### Estimated Vickers hardness, elastic constant C12, maximum zone-centre phonon frequency without LO shift and volume per atom across crystals of space group R3m that contain phosphorus

The following table gathers the estimated Vickers hardness, elastic constant C12, maximum zone-centre phonon frequency without LO shift and volume per atom of 11 crystals of space group R3m that contain phosphorus. All values come from calculations with GFN1-xTB, carried out in tblite.

| crystal | estimated Vickers hardness (GPa) | C12 (GPa) | max. phonon at Γ, no LO shift (cm⁻¹) | volume per atom (Å³) |
|---|---|---|---|---|
| Al2Ga5As6P | 4.37 | 36.6 | 355 | 23.150 |
| Al4GaP5 | 5.77 | 43.2 | 414 | 21.621 |
| Ga5SbAs3P | 3.92 | 45.6 | 297 | 24.654 |
| Al3GaInP5 | 5.17 | 46.5 | 406 | 22.562 |
| Ga2In3AsP4 | 4.44 | 47.4 | 370 | 24.654 |
| In5As3P2 | 2.62 | 47.5 | 342 | 27.402 |
| GaIn4As2P3 | 3.23 | 48.2 | 360 | 25.950 |
| In5AsP4 | 3.42 | 49.7 | 349 | 26.863 |
| Al3In2AsP4 | 4.05 | 50.5 | 424 | 23.356 |
| AlIn4P5 | 4.02 | 50.8 | 370 | 25.423 |
| Al2GaIn4P7 | 4.30 | 52.0 | 392 | 24.293 |

Of the crystals in the table, Al4GaP5 has the highest estimated Vickers hardness, 5.77 GPa, and In5As3P2 the lowest, 2.62 GPa. On the whole, crystals with a higher estimated Vickers hardness tend to have a smaller volume per atom, although the trend is not without exceptions.

Looking closely, Ga2In3AsP4 and Al3In2AsP4 do not fit the pattern. The estimated Vickers hardness is 4.44 GPa for Ga2In3AsP4 and 4.05 GPa for Al3In2AsP4, while the volume per atom is 24.654 Å³ for Ga2In3AsP4 and 23.356 Å³ for Al3In2AsP4, so the volume per atom of Ga2In3AsP4 is larger. Averaging over the 7 crystals that contain arsenic, we obtain an estimated Vickers hardness of 3.72 GPa, whereas the rest of the table gives 4.81 GPa.

Calculations of this type leave open whether all the crystals listed can be made, and some of them have so far existed only on paper.